**Point defects in crystals that contain cadmium: distance to the site's neighbours and change in volume per atom**

For 11 point defects in crystals that contain cadmium, the distance to the site's neighbours and change in volume per atom were calculated with PBE in CP2K, and the results are collected in the table.

```
crystal,crystal structure,defect,mean distance to neighbours (Å),change in volume (%)
TiCd,P4/nmm,25% Pb,3.1887,6.8
Cd5TeSe4,I-4m2,25% Bi,2.9736,5.2
HgCdSe2,Pmn2_1,25% Bi,2.9596,5.1
CdHgTeS,Pmm2,"I-doped, cell of 32 atoms",3.1805,1.7
ZnCdSe2,P3m1,"Al-doped, cell of 32 atoms",2.5030,1.5
MgCd3O4,P-43m,8.33% Y,2.1652,0.9
Zn2CdSeS2,Cm,25% P,2.4506,0.1
Cd3SeS2,P3m1,25% As,2.7079,-0.1
CdHg3Te4,P-43m,"Ga-doped, cell of 32 atoms",2.7159,-0.4
CaCdPCl,Pmm2,12.5% S,2.6688,-0.6
CdHgS2,Cm,"12.5% Mn, +0.8% biaxial strain in the (10-10) plane",2.4341,-0.8
```

Of the crystals in the table, TiCd with 25% Pb has the largest distance to the site's neighbours at 3.1887 Å, and MgCd3O4 with 8.33% Y has the smallest, at 2.1652 Å. The change in volume per atom generally follows the distance to the site's neighbours. A larger distance to the site's neighbours usually comes with a larger change in volume per atom, though not in every case.

The trend does not hold everywhere. Compared with MgCd3O4 with 8.33% Y, CaCdPCl with 12.5% S has a larger distance to the site's neighbours (2.6688 Å against 2.1652 Å), but its change in volume per atom is smaller (-0.6 % against 0.9 %). A similar distance to the site's neighbours does not guarantee a similar change in volume per atom. TiCd with 25% Pb (3.1887 Å) and I-doped CdHgTeS (3.1805 Å) are close in distance to the site's neighbours, yet their change in volume per atom is 6.8 % and 1.7 %. On average, the distance to the site's neighbours is 2.9567 Å for the 3 crystals that contain tellurium and 2.6347 Å for the rest.